What follows is a set of 8 crystals of space group Pm that contain nitrogen, with the lattice parameter b and band gap of each worked out by calculation with PBEsol in SIESTA.

| crystal | b (Å) | band gap (eV) |
|---|---|---|
| GaIn3As2N2 | 3.83 | 0.0 |
| AlGa2BiN4 | 3.27 | 0.0 |
| GaSbAsN | 3.22 | 0.0 |
| Hf4Ti2C3N3 | 3.17 | 0.0 |
| Zr3Si3N8 | 3.16 | 1.9 |
| Hf3Si3N8 | 3.15 | 2.2 |
| Ti3Si3N8 | 3.05 | 1.7 |
| ZrSi4GeN8 | 3.02 | 2.4 |

A larger lattice parameter b tends to go with a smaller band gap in this table. One pair that breaks the pattern is Zr3Si3N8 and Ti3Si3N8. Although Zr3Si3N8 has a larger lattice parameter b (3.16 Å, compared with 3.05 Å for Ti3Si3N8), its band gap is larger (1.9 eV, compared with 1.7 eV). Moving one element down its group, the band gap rises at every step: Ti3Si3N8 1.7 eV, Zr3Si3N8 1.9 eV, Hf3Si3N8 2.2 eV.